Listed here are 14 point defects in crystals that contain zirconium with their maximum gap near the Fermi level and defect formation energy, all calculated with r2SCAN+D3(BJ) using VASP.

| crystal | crystal structure | defect | max. gap near the Fermi level (eV) | defect formation energy (eV) |
|---|---|---|---|---|
| Zr3Se4S2 | P-3m1 | Se-on-S antisite, cell of 36 atoms | 0.603 | 0.445 |
| ZrHf2Se6 | C2/m | Zr-on-Hf antisite, cell of 27 atoms | 0.704 | -0.041 |
| ZrSe2 | CdI2 type | Cu interstitial, cell of 28 atoms | 0.609 | 0.355 |
| ZrO2 | CdI2 type | Zr vacancy, cell of 26 atoms | 3.290 | 4.603 |
| ZrSnSeS3 | P3m1 | Se-on-Sn antisite, cell of 24 atoms | 1.049 | 2.206 |
| Zr2Sn2SeS7 | P3m1 | S vacancy (site 6 of 7), cell of 47 atoms | 0.745 | 2.098 |
| ZrHf3S8 | C2/m | Hf vacancy (site 2 of 2), cell of 23 atoms | 1.349 | 7.656 |
| Zr2Se3S | Cm | Se-on-S antisite, cell of 36 atoms | 0.685 | 0.431 |
| ZrTiSeS3 | P3m1 | Zr vacancy, cell of 23 atoms | 0.465 | 7.322 |
| Zr2Hf3Se7S3 | P3m1 | Zr vacancy (site 1 of 2), cell of 59 atoms | 0.608 | 6.424 |
| ZrHfSe2S2 | Pm | S-on-Se antisite (next to 2 Hf and 1 Zr), cell of 24 atoms | 0.996 | -0.459 |
| Zr2HfS6 | P-3m1 | Zr-on-Hf antisite, cell of 36 atoms | 1.174 | 0.079 |
| ZrSnSe4 | P-3m1 | Li interstitial, cell of 25 atoms | 0.597 | -1.912 |
| ZrHfS4 | P2/m | Zr-on-Hf antisite, cell of 24 atoms | 1.186 | 0.082 |

At 3.290 eV, the maximum gap near the Fermi level of the Zr vacancy in ZrO2 is the largest in the table. The maximum gap near the Fermi level of the Zr vacancy in ZrTiSeS3, at 0.465 eV, is the smallest. There is no evident connection here between maximum gap near the Fermi level and defect formation energy.